**Density, band gap and effective hole mass of crystals that contain yttrium from calculation**

I ran PBEsol calculations in VASP 6.6.1 for 13 crystals that contain yttrium, and the table gives the density, band gap and effective hole mass that came out of them.

| crystal | density (g/cm³) | band gap (eV) | hole mass (mₑ) |
|---|---|---|---|
| Ba3Y2O5F2 (I4/mmm) | 5.530 | 3.756 | 1.087 |
| YSc3Al2N6 (C2/m) | 4.581 | 0.385 | 0.354 |
| Y2Sc4GaInN8 (Pm) | 5.699 | 0.565 | 0.563 |
| YAl7N8 (P3m1) | 3.598 | 2.596 | 1.041 |
| Na5YSe2S2 (P2_1) | 2.839 | 2.461 | 1.832 |
| YSc3Al2N6 (Pm) | 4.411 | 0.872 | 0.458 |
| YAl4N5 (C2/m) | 4.583 | 1.750 | 0.506 |
| YSc2Al2N5 (R-3m) | 4.724 | 0.318 | 0.434 |
| YAl3In2N6 (P3m1) | 6.246 | 1.105 | 0.634 |
| YNbSi2O8 (I-4) | 5.117 | 2.761 | 1.501 |
| YGaN2 (C2/m) | 6.336 | 1.486 | 0.549 |
| Lu3Y3Ta2O14 (C2) | 8.064 | 3.373 | 1.767 |
| CsYS2 (R-3m) | 4.241 | 1.964 | 0.549 |

The largest effective hole mass in the table belongs to Na5YSe2S2, at 1.832 mₑ, and the smallest to YSc3Al2N6 (C2/m), at 0.354 mₑ. On the whole, the effective hole mass is larger where the band gap is larger, though not in every case. Compare Ba3Y2O5F2 with Na5YSe2S2. Although Ba3Y2O5F2 has the larger band gap, 3.756 eV against 2.461 eV, its effective hole mass of 1.087 mₑ is smaller than that of Na5YSe2S2, 1.832 mₑ. The same kind of exception occurs with YAl4N5 and Y2Sc4GaInN8. Although YAl4N5 has a larger band gap (1.750 eV, versus 0.565 eV for Y2Sc4GaInN8), its effective hole mass is smaller, namely 0.506 mₑ versus 0.563 mₑ. If I take the 8 crystals that contain nitrogen, their effective hole masses average 0.567 mₑ. For the rest of the table the average is 1.347 mₑ. With PBEsol, the calculated band gaps usually come out smaller than the measured values.